The table holds calculated band gap, ionisation energy and electron affinity. It covers 6 films that contain sulfur. The calculations used BLYP in SIESTA 5.4.2. The crystal structures were relaxed beforehand with a different method, PBEsol.

| crystal | crystal structure | film | band gap (eV) | ionisation energy (eV) | electron affinity (eV) |
|---|---|---|---|---|---|
| Y3Al3S2O7(11-20) | – | 8 Å, S at the surface | 3.1 | 7.031 | 3.927 |
| MgCdSeS(11-20) | P3m1 | 4.2 Å | 3.0 | 6.071 | 3.083 |
| Na4Ag2S3(111) | – | 11 Å, Ag at the surface | 0.9 | 4.988 | 4.111 |
| Na4Li2S3(111) | – | 11 Å, Li at the surface | 2.9 | 4.697 | 1.768 |
| Na2S(111) | – | 11 Å, Na at the surface | 2.7 | 3.489 | 0.833 |
| KCu3S2(100) | C2/m | 13.2 Å | 0.4 | 2.991 | 2.573 |

In most cases a higher ionisation energy goes with a larger band gap. This is a tendency, not a law. Compare Na4Ag2S3(111) and Na4Li2S3(111). The ionisation energy of Na4Ag2S3(111) is higher: 4.988 eV against 4.697 eV. But its band gap is smaller: 0.9 eV against 2.9 eV. The largest band gap belongs to Y3Al3S2O7(11-20), at 3.1 eV. The smallest band gap belongs to KCu3S2(100), at 0.4 eV.